## Lattice parameter a and density of states near the Fermi level in a set of crystals of the WC type

In the following table I have gathered the lattice parameter a and density of states near the Fermi level of 11 crystals of the WC type, which were obtained from LDA calculations carried out in GPAW.

<table>
<tr><th>crystal</th><th>a (Å)</th><th>DOS within 0.2 eV of the Fermi level (states/eV per atom)</th></tr>
<tr><td>CuRu</td><td>2.5842</td><td>1.184</td></tr>
<tr><td>LiIr</td><td>2.6182</td><td>0.612</td></tr>
<tr><td>AlMo</td><td>2.8031</td><td>0.640</td></tr>
<tr><td>NbRu</td><td>2.8174</td><td>1.084</td></tr>
<tr><td>WN</td><td>2.8249</td><td>0.476</td></tr>
<tr><td>MoGe</td><td>3.1492</td><td>0.370</td></tr>
<tr><td>MoP</td><td>3.1922</td><td>0.382</td></tr>
<tr><td>TiS</td><td>3.1964</td><td>0.194</td></tr>
<tr><td>TaP</td><td>3.2665</td><td>0.156</td></tr>
<tr><td>HfS</td><td>3.3375</td><td>0.069</td></tr>
<tr><td>ZrS</td><td>3.3887</td><td>0.140</td></tr>
</table>

The lattice parameter a ranges from 2.5842 Å for CuRu, which has the smallest lattice parameter a, up to 3.3887 Å for ZrS, which has the largest lattice parameter a. In most cases, the crystals with a higher density of states near the Fermi level are the ones whose lattice parameter a is smaller, so the two properties tend to change in opposite directions. One exception can be seen when comparing NbRu with LiIr. Although NbRu has the higher density of states near the Fermi level (1.084 states/eV per atom against 0.612 states/eV per atom), its lattice parameter a of 2.8174 Å is larger than that of LiIr, which is 2.6182 Å.